The table gives density of states near the Fermi level, formation energy and lattice parameter a of 9 crystals of space group Pmmm that contain carbon. These are calculated values, obtained with LDA in VASP 6.6.1. Unlike the other columns, mean atomic mass is not a calculated value. It is set by the formula.

| crystal | DOS within 0.2 eV of the Fermi level (states/eV per atom) | formation energy (eV/atom) | mean atomic mass (u) | a (Å) |
|---|---|---|---|---|
| Mg2Co3Ni3C2 | 0.6 | -0.19 | 42.6 | 3.710 |
| Zn3CS | 0.1 | 0.20 | 48.0 | 3.434 |
| Zn3SeC | 0.2 | 0.28 | 57.4 | 3.431 |
| Zn3TeC | 0.2 | 0.38 | 67.2 | 3.367 |
| ZrTa3C4 | 0.3 | -0.75 | 85.3 | 3.158 |
| HfTa3C4 | 0.3 | -0.78 | 96.2 | 3.148 |
| Ta3MoC4 | 0.4 | -0.47 | 85.9 | 3.110 |
| TiTa3C4 | 0.3 | -0.77 | 79.8 | 3.103 |
| Ti4CN3 | 0.4 | -1.90 | 30.7 | 2.972 |

The lattice parameter a of Mg2Co3Ni3C2 is the largest in the set (3.710 Å). The lattice parameter a of Ti4CN3 is the smallest (2.972 Å). In most cases, a larger lattice parameter a goes with a higher formation energy. The trend fails for Mg2Co3Ni3C2 and Zn3TeC. Of the two, Mg2Co3Ni3C2 has the larger lattice parameter a, at 3.710 Å against 3.367 Å. Yet its formation energy of -0.19 eV/atom is lower than the 0.38 eV/atom of Zn3TeC. For crystals that contain tantalum (4 of them), the average lattice parameter a is 3.130 Å. For the others it is 3.383 Å. Going down the group, with all else fixed, the lattice parameter a changes direction: TiTa3C4 3.103 Å, ZrTa3C4 3.158 Å, HfTa3C4 3.148 Å.